# Calculated distance to the site's neighbours and change in volume per atom of point defects in crystals that contain nitrogen

Using UPET 0.3.1 at the PET-MAD-S 1.6 level, the distance to the site's neighbours and change in volume per atom were computed for 10 point defects in crystals that contain nitrogen, and the table below reports them.

| crystal | crystal structure | defect | mean distance to neighbours (Å) | change in volume (%) |
|---|---|---|---|---|
| TaNbCN | Pmm2 | 25% O | 2.2780 | -0.084 |
| Al2GaN3 | P6_3mc | 16.7% O | 1.9754 | 1.056 |
| NbW2CN2 | P-6m2 | As-doped, cell of 24 atoms | 2.3920 | 5.377 |
| Zr4HfTiN6 | Cm | 8.33% Se | 2.5066 | 6.154 |
| InN | zinc blende | 6.25% S | 2.5006 | 2.845 |
| Sc5GaN6 | P4/mmm | 16.7% Si | 2.8834 | 18.784 |
| TaN | WC type | S-doped, cell of 36 atoms | 2.3470 | 2.691 |
| ZrTiN2 | P-6m2 | W-doped, cell of 36 atoms | 2.1737 | -1.150 |
| Zr2AlN | P6_3/mmc | 12.5% O | 2.3041 | -0.203 |
| MoN | P6_3/mmc | 6.25% Na | 2.2776 | 0.486 |

Among all entries, Sc5GaN6 with 16.7% Si shows the largest distance to the site's neighbours and Al2GaN3 with 16.7% O the smallest distance to the site's neighbours, with values of 2.8834 Å and 1.9754 Å respectively. Comparing the columns shows that a larger change in volume per atom mostly accompanies a larger distance to the site's neighbours, even if the pattern has exceptions. The tendency does not hold for Zr2AlN with 12.5% O and Al2GaN3 with 16.7% O. Here the crystal with the larger distance to the site's neighbours is Zr2AlN with 12.5% O (2.3041 Å against 1.9754 Å), but the change in volume per atom of Zr2AlN with 12.5% O (-0.203 %) is smaller than that of Al2GaN3 with 16.7% O (1.056 %).